Calculated values of volume per atom and density are tabulated for 10 crystals that contain titanium. The method is PBE and the unnamed program. The mean atomic mass is fixed by the formula and is not an output of the calculations.

| crystal | volume per atom (Å³) | density (g/cm³) | mean atomic mass (u) |
|---|---|---|---|
| Ti2OsB2 (P-6m2) | 12.98 | 7.870 | 61.5 |
| TiCo3 (P4/mmm) | 12.09 | 7.718 | 56.2 |
| TiIn2 (P4/mmm) | 22.11 | 6.947 | 92.5 |
| Ti2RuC3 (I4/mmm) | 10.03 | 6.427 | 38.8 |
| Ti3Ge4 (I4/mmm) | 16.27 | 6.328 | 62.0 |
| TiNi (WC type) | 14.98 | 5.906 | 53.3 |
| YTiTe3 (cubic perovskite) | 30.56 | 5.646 | 103.9 |
| Ti2Te2S (P-3m1) | 23.16 | 5.492 | 76.6 |
| SrTi (P4/mmm) | 29.27 | 3.844 | 67.7 |
| TiClF (P6_3mc) | 18.28 | 3.098 | 34.1 |

The largest volume per atom belongs to YTiTe3 (30.56 Å³) and the smallest to Ti2RuC3 (10.03 Å³). The mean atomic mass and the volume per atom tend to rise together.

The tendency does not hold for Ti2OsB2 and TiClF. Although Ti2OsB2 has the higher mean atomic mass of the two (61.5 u, 34.1 u), its volume per atom of 12.98 Å³ is smaller than the 18.28 Å³ of TiClF. TiIn2 and SrTi are a further exception. TiIn2 has the higher mean atomic mass (92.5 u against 67.7 u), yet its volume per atom of 22.11 Å³ is smaller than that of SrTi, which is 29.27 Å³.